**Films that contain silicon: electron affinity and band gap from calculation**

All values of electron affinity and band gap in this table come from PBE+D3(BJ) calculations performed with CP2K 2026.2 on 8 films that contain silicon.

```json
[
  {"crystal": "SiGeC(010)", "crystal structure": "Imm2", "film": "3.4 Å", "electron affinity (eV)": 3.622, "band gap (eV)": 0.23},
  {"crystal": "Si2GeC(11-20)", "crystal structure": "R3m", "film": "3.5 Å", "electron affinity (eV)": 4.052, "band gap (eV)": 0.83},
  {"crystal": "CdSiAs2(11-20)", "crystal structure": "R3m", "film": "4.1 Å", "electron affinity (eV)": 4.197, "band gap (eV)": 1.09},
  {"crystal": "Ga2SiGeO7(010)", "crystal structure": "Cm", "film": "8.1 Å", "electron affinity (eV)": 5.573, "band gap (eV)": 1.96},
  {"crystal": "In2Si2O7(110)", "crystal structure": "C2/m", "film": "15.4 Å", "electron affinity (eV)": 5.263, "band gap (eV)": 2.12},
  {"crystal": "SiC(10-10)", "crystal structure": "wurtzite", "film": "21.4 Å, H-capped", "electron affinity (eV)": 2.318, "band gap (eV)": 2.47},
  {"crystal": "Si3N4(0001)", "crystal structure": "P6_3/m", "film": "5.9 Å", "electron affinity (eV)": 3.839, "band gap (eV)": 2.53},
  {"crystal": "SiO2(110)", "crystal structure": "rutile", "film": "8.9 Å", "electron affinity (eV)": 4.430, "band gap (eV)": 3.43}
]
```

With 3.43 eV, SiO2(110) shows the largest band gap in the table, while the smallest band gap, 0.23 eV, belongs to SiGeC(010). No clear relation between the band gap and the electron affinity is apparent in this table. Averaged over the 3 entries that contain germanium, the band gap is 1.01 eV, whereas the remaining crystals average 2.33 eV.